### Crystals of four elements compared by volume per atom and density

None of the values in this table are measured. The volume per atom and density of these 10 crystals of four elements come from r2SCAN+D3(BJ) calculations carried out in VASP. One column is not a result of the calculations at all: the mean atomic mass is given by the formula.

| crystal | structure | volume per atom (Å³) | density (g/cm³) | mean atomic mass (u) |
|---|---|---|---|---|
| GaB5P3N3 | P3m1 | 9.742 | 3.7 | 21.6 |
| TaMo3Se3S5 | P3m1 | 19.213 | 6.2 | 72.2 |
| AlGaSbAs | P3m1 | 25.456 | 4.8 | 73.3 |
| WMo3Se4S4 | R3m | 19.057 | 6.7 | 76.3 |
| TaPt2SnS8 | P2/m | 20.350 | 6.4 | 78.9 |
| WMoSe2S2 | Pm | 19.177 | 7.2 | 83.6 |
| WSnTeS3 | P3m1 | 22.202 | 6.6 | 87.7 |
| Hf2TeSe2S | Pm | 26.122 | 7.1 | 112.4 |
| W2TeSe2S | Cm | 21.235 | 8.9 | 114.2 |
| Bi2Se2ICl | Pmn2_1 | 30.763 | 6.6 | 123.0 |

A higher density usually goes with a higher mean atomic mass in this table. This is a tendency, and it has exceptions. A counterexample is WMoSe2S2, which has a higher density than Bi2Se2ICl (7.2 g/cm³ against 6.6 g/cm³) and still a mean atomic mass that is lower (83.6 u against 123.0 u).

Although the atoms of Bi2Se2ICl are heavier than those of WMoSe2S2, Bi2Se2ICl is the less dense of the two. This comes from the volume per atom: 30.763 Å³ for Bi2Se2ICl against 19.177 Å³ for WMoSe2S2. Since density is mass per volume, the larger volume outweighs the larger mass. The density hardly differs between WMo3Se4S4 (6.7 g/cm³) and Bi2Se2ICl (6.6 g/cm³). The mean atomic mass, on the other hand, does: 76.3 u against 123.0 u.